Work function and density of states near the Fermi level of films that contain germanium

The table below lists work function and density of states near the Fermi level for 11 films that contain germanium, calculated with rev-vdW-DF2 in CP2K 2026.2. Before these calculations, all structures were relaxed with PBE.

| crystal | crystal structure | film | work function (eV) | DOS within 0.2 eV of the Fermi level (states/eV per atom) |
|---|---|---|---|---|
| LaIrGe3(100) | I4mm | 8.9 Å | 4.17 | 0.474 |
| Ga3Ge2(10-11) | R-3m | 7.9 Å | 4.30 | 0.414 |
| LaCu2Ge2(100) | I4/mmm | 8.5 Å | 4.02 | 0.542 |
| Ti2SiGe3(100) | C2 | 6.5 Å | 4.50 | 0.677 |
| WMoSi2Ge2(110) | C2/m | 12.2 Å | 5.11 | 0.469 |
| ZrTiSi2Ge2(110) | F222 | 11.0 Å | 4.09 | 0.503 |
| CaYAgGe(100) | C2/m | 5.5 Å | 3.01 | 0.636 |
| WSiGe(110) | I4mm | 4.6 Å | 4.77 | 0.921 |
| Pt2SiGe(010) | Pmc2_1 | 12.2 Å | 4.69 | 0.477 |
| PdGe(001) | Pnma | 6.3 Å | 4.50 | 0.518 |
| Si5Ge3C2(100) | I-4m2 | 7.1 Å | 4.76 | 0.219 |

Sorting by work function does not bring the densities of states near the Fermi level into any recognisable order. Of all entries, WSiGe(110) shows the highest density of states near the Fermi level (0.921 states/eV per atom) and Si5Ge3C2(100) the lowest (0.219 states/eV per atom). WSiGe(110) and Si5Ge3C2(100) have nearly the same work function (4.77 eV and 4.76 eV), but their densities of states near the Fermi level differ clearly, 0.921 states/eV per atom against 0.219 states/eV per atom.